**Table of maximum gap near the Fermi level and defect formation energy for point defects in crystals that contain phosphorus**

Below are the maximum gap near the Fermi level and defect formation energy of 14 point defects in crystals that contain phosphorus. All values were calculated with PBEsol using ABINIT 10.8.3.

```
crystal      crystal structure                                                                             defect  max. gap near the Fermi level (eV)  defect formation energy (eV)
Ga2InP3                   P3m1                                                   O interstitial, cell of 25 atoms                                 0.9                         -1.51
AlInP2                   P-4m2  P vacancy (next to 4 In), −1% biaxial strain in the (001) plane, cell of 31 atoms                                 0.6                          2.33
Ga3InAs2P2                  Pm                                 Ga-on-In antisite (next to 4 As), cell of 32 atoms                                 0.5                         -0.39
GaAlP2                    P3m1                                         Al vacancy (site 1 of 3), cell of 35 atoms                                 0.9                          4.81
Al4Ga2As3P3                 Pm                                         Al vacancy (site 2 of 4), cell of 23 atoms                                 1.0                          3.91
GaBP2                      R3m                                                 P-on-Ga antisite, cell of 28 atoms                                 0.3                          1.29
CuP2                    P2_1/c                                                   H interstitial, cell of 25 atoms                                 0.3                          1.20
B2PN                       R3m                                                        N vacancy, cell of 51 atoms                                 0.3                          2.07
AlGa3P4                   P3m1                                  Al-on-Ga antisite (site 3 of 3), cell of 32 atoms                                 1.4                         -0.34
PtP2                      Pa-3                                                       Pt vacancy, cell of 23 atoms                                 0.2                          6.25
GaBAsP                     R3m       B-on-As antisite, −1.2% biaxial strain in the (0001) plane, cell of 28 atoms                                 0.3                          2.42
GaInP2                   P-4m2                                                 P-on-In antisite, cell of 32 atoms                                 0.3                          2.17
Al2B4PN5                  C222                                                   O interstitial, cell of 25 atoms                                 2.1                          0.51
Al6GaAs6P                   Cm                                         Al vacancy (site 2 of 6), cell of 27 atoms                                 1.1                          4.15
```

The largest maximum gap near the Fermi level in the table belongs to the O interstitial in Al2B4PN5 (2.1 eV), the smallest to the Pt vacancy in PtP2 (0.2 eV). No clear relation between maximum gap near the Fermi level and defect formation energy can be seen in this table. Averaged over the 6 crystals that contain aluminium, the maximum gap near the Fermi level is 1.2 eV. For the rest it is 0.4 eV.